Listed below are 9 point defects in crystals that contain calcium together with their defect formation energy and density of states near the Fermi level. These values were obtained from PBEsol calculations in VASP.

\begin{tabular}{lrrrr}
\hline
crystal & crystal structure & defect & defect formation energy (eV) & DOS within 0.4 eV of the Fermi level (states/eV per atom) \\
\hline
CaCuP & P6\_3/mmc & P vacancy, cell of 23 atoms & 3.840 & 0.3 \\
SrCaRu2O6 & Amm2 & O vacancy (site 4 of 4), cell of 29 atoms & 3.663 & 0.7 \\
CaAu5 & F-43m & Ca vacancy, cell of 23 atoms & 3.514 & 0.2 \\
CaMnSi & P4/nmm & Si vacancy, cell of 23 atoms & 3.210 & 0.8 \\
CaPdPb & P-62m & Ca-on-Pd antisite (next to 6 Ca and 3 Pb), cell of 27 atoms & 1.788 & 0.5 \\
CaTiB4C4 & P4/m & B-on-C antisite, cell of 40 atoms & 1.050 & 0.2 \\
Ca2Pd3Ge & R-3m & Pd-on-Ge antisite, cell of 24 atoms & 0.556 & 0.4 \\
CaLi4MgSi2 & R3m & Ca-on-Li antisite (next to 3 Li and 3 Si), cell of 32 atoms & 0.190 & 0.2 \\
CaLaCd2 & Heusler & Ca-on-La antisite, cell of 32 atoms & 0.121 & 0.7 \\
\hline
\end{tabular}

The density of states near the Fermi level and the defect formation energy of these crystals do not appear to be related in any clear way. All defects considered are neutral. Their energies are given for atoms exchanged with the pure elements.